For 8 crystals of space group I-42d that contain nitrogen, the table reports the band gap and elastic constant C12, computed at the PBEsol level in Quantum ESPRESSO 7.5.

```
crystal	band gap (eV)	C12 (GPa)
GaAlN2	2.828	153
CuSbN2	0.000	124
CuPN2	1.770	169
CaSiN2	3.981	73
InBN2	1.873	144
ZnGeN2	1.606	139
MgTiN2	2.229	112
TiZnN2	1.628	141
```

Values of the band gap lie between 0.000 eV, for CuSbN2, and 3.981 eV, for CaSiN2. In this table, the band gap and the elastic constant C12 show no clear relation.